**Calculated ionisation energy and electron affinity of films that contain phosphorus**

This table contains 6 films that contain phosphorus. Their ionisation energy and electron affinity were not taken from experiment but calculated with rev-vdW-DF2 in VASP. Relaxed structures from PBE served as input for the calculations reported here.

| crystal | crystal structure | film | ionisation energy (eV) | electron affinity (eV) |
|---|---|---|---|---|
| CaHfPN(11-20) | R3m | 7.0 Å | 4.1 | 3.170 |
| YPbPS(110) | P4/mmm | 8.7 Å | 3.4 | 3.383 |
| CaCuP(11-20) | P6_3/mmc | 6.1 Å | 4.4 | 3.903 |
| AlIn2AsP2(11-20) | P3m1 | 6.2 Å | 5.5 | 4.809 |
| TaNbAsP(010) | Imm2 | 3.4 Å | 5.0 | 4.958 |
| Al5As4P(11-20) | R3m | 6.0 Å | 5.6 | 5.185 |

Of all entries, Al5As4P(11-20) has the highest ionisation energy, at 5.6 eV, and YPbPS(110) the lowest, at 3.4 eV. In general, a larger electron affinity goes with a higher ionisation energy in this table, although the relation does not hold for every pair. An exception to this tendency is YPbPS(110): its electron affinity is larger than that of CaHfPN(11-20) (3.383 eV against 3.170 eV), yet its ionisation energy is lower (3.4 eV against 4.1 eV). A mean ionisation energy of 5.4 eV is obtained for the 3 crystals that contain arsenic, compared with 4.0 eV for the others.